## Computed mean nearest-neighbour distance and elastic constant C33 for crystals that contain silver

Listed are 9 crystals that contain silver with their mean nearest-neighbour distance and elastic constant C33, each calculated with PET-OMAD-S in UPET. Whether every one of these crystals can be made is not settled by such calculations. Some exist only on paper.

| crystal | mean nearest-neighbour distance (Å) | C33 (GPa) |
|---|---|---|
| AlCu2Ag (R3m) | 2.53 | 231.2 |
| InAgAu4 (R3) | 2.89 | 183.0 |
| AgAu (P4/mmm) | 2.85 | 173.3 |
| InAg4Au2Sn (P3m1) | 2.87 | 144.6 |
| Mg3Ag2P2S (P4/mmm) | 2.63 | 133.8 |
| InAg6AuS4 (R-3) | 2.54 | 99.3 |
| TiZnCuAgS4 (I-4) | 2.30 | 89.9 |
| AlAgS2 (I-42d) | 2.32 | 84.6 |
| GaAg2BSe4 (I-4) | 2.25 | 75.5 |

Crystals with a higher elastic constant C33 tend to have a larger mean nearest-neighbour distance as well. The tendency does not hold for AlCu2Ag and InAg4Au2Sn: the elastic constant C33 of AlCu2Ag is higher (231.2 GPa against 144.6 GPa), but its mean nearest-neighbour distance, 2.53 Å, is smaller than that of InAg4Au2Sn, 2.87 Å. The elastic constant C33 of AlCu2Ag, 231.2 GPa, is the highest in the table, and that of GaAg2BSe4, 75.5 GPa, is the lowest. The 4 crystals that contain sulfur have a mean elastic constant C33 of 101.9 GPa, the others one of 161.5 GPa.